For 10 sheets that contain selenium I calculated the interlayer binding energy, layer spacing and band gap with LDA, using GPAW, and the following table sets out the results.

| crystal | form | binding energy of the two layers (J/m²) | layer spacing (Å) | band gap (eV) |
|---|---|---|---|---|
| WTeSe | parallel, Se over W | 0.220 | 6.64 | 1.000 |
| MoSe2 | turned 180°, Se over a hollow | 0.166 | 6.48 | 1.223 |
| GeSeS | turned 180°, S over Ge | 0.215 | 5.69 | 0.000 |
| GaInSe2 | parallel, Se over a hollow | 0.155 | 8.02 | 1.040 |
| HfSeS | turned 180°, Se over Hf | 0.170 | 5.95 | 0.453 |
| WSe2 | parallel, Se over a hollow | 0.201 | 6.41 | 1.303 |
| TiSe2 | turned 180°, Se over Ti | 0.250 | 6.03 | 0.000 |
| GeSe | turned 180°, Ge over Ge | 0.238 | 4.16 | 0.659 |
| WSeS | parallel, S over a hollow | 0.190 | 6.27 | 1.007 |
| GaSe | parallel, Se over Se | 0.066 | 8.59 | 1.755 |

On the whole, crystals with a larger band gap also have a larger layer spacing, though the rule is not strict. I would point to GeSe and TiSe2 as a case that goes against this. Although GeSe has the larger band gap (0.659 eV, compared with 0.000 eV), its layer spacing (4.16 Å) is smaller than that of TiSe2 (6.03 Å). Of the crystals in the table, GaSe has the largest layer spacing (8.59 Å) and GeSe the smallest (4.16 Å).